The table lists the density of states near the Fermi level, change in volume per atom and distance to the site's neighbours of 11 point defects in crystals that contain molybdenum. We calculate all values with PBE+D3(BJ) in GPAW.

```
crystal,crystal structure,defect,DOS within 0.4 eV of the Fermi level (states/eV per atom),change in volume (%),mean distance to neighbours (Å)
NbMoTe2Se2,P-6m2,"Bi-doped, cell of 24 atoms",0.4,0.1,3.0122
TiMoSe2S2,P3m1,"Bi-doped, cell of 36 atoms",0.4,1.3,2.8756
WMo3Te8,Pm,6.25% Sb,0.3,-0.6,2.7925
W3MoTe5Se3,Pm,"As-doped, cell of 24 atoms",0.3,-1.2,2.5988
TaMoS4,P-6m2,25% Sb,0.2,2.6,2.5966
VMoSeS3,P3m1,"Sc-doped, cell of 24 atoms",0.4,2.3,2.5343
NbMoSe3S,P3m1,16.7% Ta,0.4,0.1,2.5194
NbMoSeS3,P3m1,5.56% Cl,0.5,-0.4,2.4869
VMoSe2S2,P-6m2,"W-doped, +2.4% biaxial strain in the (0001) plane, cell of 24 atoms",0.2,0.2,2.4287
TiMoS4,P-6m2,"Al-doped, cell of 24 atoms",0.2,-0.2,2.4220
TaMoSeS3,P3m1,"Re-doped, cell of 24 atoms",0.5,-1.2,2.4034
```

The distance to the site's neighbours does not follow the change in volume per atom in any clear way here. Averaged over the 8 crystals that contain sulfur, the distance to the site's neighbours is 2.5334 Å. For the remaining crystals, the mean is 2.8012 Å. Of all the crystals here, Bi-doped NbMoTe2Se2 shows the largest distance to the site's neighbours, at 3.0122 Å, while Re-doped TaMoSeS3 shows the smallest distance to the site's neighbours, at 2.4034 Å.